For 6 crystals of the WC type, the table gives the Drude plasma energy, transverse speed of sound, elastic constant C12 and elastic constant C44 as calculated with PBE. The calculations were run in VASP.

```
crystal  Drude plasma energy (eV)  transverse speed of sound (km/s)  C12 (GPa)  C44 (GPa)
CdAg                        8.730                               1.5      58.71         28
MoN                         7.551                               4.4     173.67        117
MoSb                        4.235                               2.8      84.40        125
MoP                         5.391                               4.3     119.39        167
NbN                         1.532                               5.1     204.67        215
MoC                         4.156                               5.3     201.59        253
```

The lowest Drude plasma energy belongs to NbN, at 1.532 eV. The highest belongs to CdAg, at 8.730 eV. As a rule, a higher elastic constant C44 goes with a lower Drude plasma energy in this table, with some exceptions. MoP and MoSb go against this. The elastic constant C44 of MoP is higher (167 GPa against 125 GPa), but its Drude plasma energy is higher than that of MoSb (5.391 eV against 4.235 eV).